## The effective electron mass, volume per atom and minimum direct gap of crystals of space group P-6m2

The table lists the effective electron mass, volume per atom and minimum direct gap of 6 crystals of space group P-6m2, calculated with PBEsol in VASP 6.6.1.

| crystal | electron mass (mₑ) | volume per atom (Å³) | minimum direct gap (eV) |
|---|---|---|---|
| Sc5InN6 | 0.580 | 13.437 | 1.4 |
| Cs6CuAgO2 | 0.560 | 37.928 | 1.5 |
| HfGaN2F | 0.211 | 12.024 | 1.6 |
| AlGaIn2O6 | 0.230 | 11.257 | 2.1 |
| SrHf2PbO6 | 0.488 | 15.088 | 2.6 |
| NaSrCO3F | 0.669 | 15.284 | 3.6 |

A larger volume per atom mostly goes with a larger effective electron mass. An exception is Cs6CuAgO2: its volume per atom is larger than that of Sc5InN6 (37.928 Å³ against 13.437 Å³), yet its effective electron mass is smaller (0.560 mₑ against 0.580 mₑ). No crystal in the table exceeds the volume per atom of Cs6CuAgO2 (37.928 Å³), and none falls below that of AlGaIn2O6 (11.257 Å³).